### Mean nearest-neighbour distance and density of crystals that contain aluminium

The table below lists the mean nearest-neighbour distance and density of 10 crystals that contain aluminium, which I calculated with PBE in GPAW 26.7.0. Unlike the other columns, the mean atomic mass came from the formula alone.

```
crystal      structure  mean nearest-neighbour distance (Å)  mean atomic mass (u)  density (g/cm³)
MgZnAl4Te8       F-43m                               2.7608                    87            5.017
AlTlCdTe4          I-4                               2.7262                   122            5.729
ZnAlCd            P4mm                               2.7166                    68            5.933
Li2AlGaGe2        Ima2                               2.6077                    43            3.860
AlGa3Bi2As2         Cm                               2.5722                   100            5.903
AlCu2Ru        Heusler                               2.5716                    64            8.090
AlIn2AsP2         P3m1                               2.4971                    66            4.299
Al5Sb2AsP2          C2                               2.4643                    52            3.460
LuY3Al2O9         P31m                               2.0268                    43            5.490
NbAlO4            Cmmm                               1.9620                    31            4.809
```

- MgZnAl4Te8 had the largest mean nearest-neighbour distance in the table (2.7608 Å), and NbAlO4 had the smallest mean nearest-neighbour distance (1.9620 Å).
- There was a general tendency for a higher mean atomic mass to go with a larger mean nearest-neighbour distance.
- This did not hold for AlIn2AsP2 compared with Li2AlGaGe2. With a higher mean atomic mass of 66 u against 43 u, AlIn2AsP2 still had a smaller mean nearest-neighbour distance, 2.4971 Å against 2.6077 Å.
- The comparison of AlGa3Bi2As2 with ZnAlCd was one more case that did not follow the trend. The mean atomic mass was higher for AlGa3Bi2As2, at 100 u compared with 68 u for ZnAlCd, yet the mean nearest-neighbour distance of AlGa3Bi2As2 was smaller, at 2.5722 Å compared with 2.7166 Å.